A table of crystals of the NiAs type with their lattice parameter c, mean nearest-neighbour distance and density

In the table, 14 crystals of the NiAs type appear with their lattice parameter c, mean nearest-neighbour distance and density. Each value was calculated with PBE in VASP.

```
crystal,c (Å),mean nearest-neighbour distance (Å),density (g/cm³)
LaTe,8.10,3.27,6.36
BiSb,7.83,3.22,8.27
ZrGe,6.84,2.79,6.31
GaSe,6.77,2.79,5.73
HfSi,6.65,2.72,8.53
CdS,6.48,2.77,5.67
WP,6.47,2.47,12.23
VP,6.26,2.39,5.09
GaSn,5.94,2.95,6.25
CrSb,5.86,2.74,7.05
CrPb,5.79,2.89,9.15
PtGe,5.42,2.62,12.60
BeS,5.25,2.31,2.76
ZnIr,4.93,2.56,12.18
```

We found no clear connection between lattice parameter c and density among these crystals. Nearly equal lattice parameters c did not mean similar densities: CdS and WP, at 6.48 Å and 6.47 Å, had densities of 5.67 g/cm³ and 12.23 g/cm³. At one end of the range stood PtGe, with a density of 12.60 g/cm³, the highest density in the table. At the other end stood BeS, with 2.76 g/cm³.